Table of lattice parameter c and effective hole mass for a set of crystals of space group Cmc2_1

The following table gives calculated values for 7 crystals of space group Cmc2_1. The lattice parameter c and effective hole mass were computed with LDA, and all runs were performed with CP2K.

```
crystal   c (Å)  hole mass (mₑ)
Ag2SiTe3   7.13             0.4
Mg3TeSe2   6.98             0.5
GaInSeS2   6.16             0.7
MgZn2O3    5.15             0.7
YAl2N3     5.06             1.2
Ge2N2O     5.05             2.4
Na2GeO3    4.82             2.9
```

Of the crystals in the table, Na2GeO3 has the largest effective hole mass, at 2.9 mₑ, and Ag2SiTe3 the smallest, at 0.4 mₑ. A larger effective hole mass is, for the most part, accompanied by a smaller lattice parameter c. A distinction can be drawn between the 3 crystals that contain oxygen, with a mean effective hole mass of 2.0 mₑ, and the rest, with 0.7 mₑ.